**Work function and mean nearest-neighbour distance across films that contain zirconium**

The table lists work function and mean nearest-neighbour distance for 16 films that contain zirconium, calculated at the r2SCAN level with VASP.

```
crystal          crystal structure    film  work function (eV)  mean nearest-neighbour distance (Å)
MgZr(11-20)                   R-3m   7.6 Å                3.45                                 2.96
Zr5HfAgAu2(100)               Fmm2   9.2 Å                3.75                                 2.88
Zr2Ir(101)                  I4/mcm   8.5 Å                3.73                                 2.66
Zr2Rh(101)                  I4/mcm   6.3 Å                3.81                                 2.66
ZrNi(010)                     Cmcm  14.8 Å                3.66                                 2.63
Zr2Cu(110)                  I4/mmm   4.5 Å                3.94                                 2.62
ZrTiSi3Ge(100)                  C2   4.3 Å                4.01                                 2.48
ZrSiS(100)                  P4/nmm   3.5 Å                4.70                                 2.44
ZrC(001)                 rock salt  14.0 Å                4.06                                 2.31
ZrN(001)                 rock salt  20.5 Å                2.07                                 2.26
ZrHfN2(010)                   Pmmn   4.5 Å                2.72                                 2.19
ZrTiNbN3(010)                 Imm2   6.6 Å                2.53                                 2.12
ZrTi2N3(001)                  Immm   9.2 Å                3.23                                 2.10
ZrBeB(11-20)                 P-6m2   8.5 Å                3.74                                 2.09
ZrTiN2(010)                   C2/m   7.8 Å                3.08                                 2.07
ZrB2(11-20)                 P6/mmm   4.7 Å                3.97                                 2.01
```

Extremes of work function: ZrSiS(100) at 4.70 eV and ZrN(001) at 2.07 eV. The work function appears unrelated to the mean nearest-neighbour distance within this set.